### Films with (001) faces compared by ionisation energy, minimum direct gap and electron affinity

We calculated the ionisation energy, minimum direct gap and electron affinity of 10 films with (001) faces with PBEsol, running the calculations in VASP. The table gathers the results. Before these calculations, the crystal structures had been relaxed with a different method, PBE.

| crystal | crystal structure | film | ionisation energy (eV) | minimum direct gap (eV) | electron affinity (eV) |
|---|---|---|---|---|---|
| ScAlO3(001) | C2/m | 19.2 Å | 6.1 | 3.983 | 2.294 |
| YN(001) | rock salt | 12.3 Å | 3.3 | 0.153 | 3.134 |
| CeO2(001) | I4_1/amd | 5.9 Å | 4.9 | 1.306 | 3.573 |
| SiGe(001) | Pmma | 11.2 Å, H-capped | 4.8 | 1.058 | 3.727 |
| Ge(001) | P4_32_12 | 7.2 Å, H-capped | 5.2 | 1.455 | 3.755 |
| SiGe4(001) | C2/m | 16.5 Å, H-capped | 4.6 | 0.760 | 3.796 |
| Si(001) | Cmcm | 12.8 Å, H-capped | 4.4 | 0.536 | 3.934 |
| SiGeO4(001) | P2_1/c | 9.4 Å | 7.2 | 2.478 | 4.713 |
| AgCl(001) | rock salt | 16.8 Å | 5.6 | 2.104 | 4.728 |
| TiO2(001) | – | 7 Å, O at the surface | 6.3 | 1.830 | 4.796 |

Of all the crystals listed, ScAlO3(001) has the largest minimum direct gap and YN(001) the smallest minimum direct gap, with 3.983 eV and 0.153 eV. As a rough rule, crystals with a higher ionisation energy also tend to have a larger minimum direct gap. The trend breaks for SiGeO4(001) and ScAlO3(001): SiGeO4(001) has a higher ionisation energy (7.2 eV, against 6.1 eV for ScAlO3(001)), but the minimum direct gap of SiGeO4(001) is smaller, at 2.478 eV against 3.983 eV. Group the crystals by whether they contain oxygen. The 4 that do have a mean minimum direct gap of 2.399 eV, the others one of 1.011 eV.